**Calculated lattice parameter b and minimum optical phonon frequency of crystals of space group P2_1/m**

Table contents: lattice parameter b and minimum optical phonon frequency of 12 crystals of space group P2_1/m, from LDA calculations performed with CP2K.

```
crystal,b (Å),min. optical phonon at Γ (cm⁻¹)
ZrTiSi2,3.6566,161
SnBiSbTe4,4.3450,35
SiGe3,3.9013,57
SbAsTe2Se,4.0485,49
ZnSnO2,3.3802,69
TiS3,3.3338,75
MoO3,3.6859,101
SnP2,3.8552,36
SiGeSn2,4.2177,48
ScSbTe2Se,4.0106,45
SiGe,3.8803,85
InSbTe2Se,4.1495,46
```

In most cases the lattice parameter b is smaller where the minimum optical phonon frequency is higher. For SbAsTe2Se and SnP2 the trend does not hold: SbAsTe2Se has the higher minimum optical phonon frequency (49 cm⁻¹, 36 cm⁻¹ for SnP2), and its lattice parameter b of 4.0485 Å is larger than the 3.8552 Å of SnP2. The minimum optical phonon frequency averages 44 cm⁻¹ over the 4 entries that contain tellurium and 79 cm⁻¹ over all other entries.